Table of elastic constant C12 and shear modulus for crystals that contain aluminium

This table holds 12 crystals that contain aluminium. For each one it gives the elastic constant C12 and shear modulus, as calculated with PET-OMat-S in UPET.

```
crystal,structure,C12 (GPa),shear modulus (GPa)
Cs3NbAl2Si3,P-62m,42.11,14.32
Al2CoCu,I4/mmm,54.58,66.64
AlCu8,I4/mmm,67.64,49.48
Al2CdS4,spinel,70.29,29.22
TaAl3Ni2,P4/mmm,95.45,75.20
Sc2AlIn3N6,P31m,110.62,57.18
AlFe3H,Pm-3m,118.30,76.20
Ti2Al3RhRu4,P4mm,128.30,99.56
MnAlMo,I4mm,136.72,102.88
Al4GaCo5,P4/mmm,139.43,92.40
Ti4AlCN4,R3m,154.44,145.59
TiNbAl2Pt4,P4/mmm,175.17,60.67
```

- The elastic constant C12 is highest for TiNbAl2Pt4 (175.17 GPa) and lowest for Cs3NbAl2Si3 (42.11 GPa).
- The table shows a trend. When the elastic constant C12 is higher, the shear modulus is mostly higher too.
- Among the departures from this tendency is TiNbAl2Pt4. Its elastic constant C12 of 175.17 GPa exceeds the 128.30 GPa of Ti2Al3RhRu4, whereas its shear modulus (60.67 GPa) is lower than the 99.56 GPa found for Ti2Al3RhRu4.